## Calculated mean nearest-neighbour distance, longitudinal speed of sound and transverse speed of sound for crystals of three elements

The table lists the mean nearest-neighbour distance, longitudinal speed of sound and transverse speed of sound of 6 crystals of three elements, calculated with HSE06 in VASP.

```
crystal                    mean nearest-neighbour distance (Å)  longitudinal speed of sound (km/s)  transverse speed of sound (km/s)
YBiO3 (P-3m1)                                             2.32                               4.869                             2.122
NbCoGe (half-Heusler)                                     2.44                               6.565                             3.715
CaSiO3 (cubic perovskite)                                 1.93                              10.559                             6.328
KTaO3 (R-3)                                               2.08                               4.717                             2.500
CsZnSb (P-6m2)                                            3.11                               3.173                             1.893
ZrSiO4 (I4_1/amd)                                         1.71                               8.941                             4.812
```

The mean nearest-neighbour distance ranges from 1.71 Å for ZrSiO4 to 3.11 Å for CsZnSb. For the majority of entries, a larger mean nearest-neighbour distance is accompanied by a lower transverse speed of sound. NbCoGe and YBiO3 run counter to this trend. The mean nearest-neighbour distance is 2.44 Å for NbCoGe and 2.32 Å for YBiO3, whereas the transverse speed of sound is 3.715 km/s and 2.122 km/s, so that the transverse speed of sound of NbCoGe is higher despite its larger mean nearest-neighbour distance.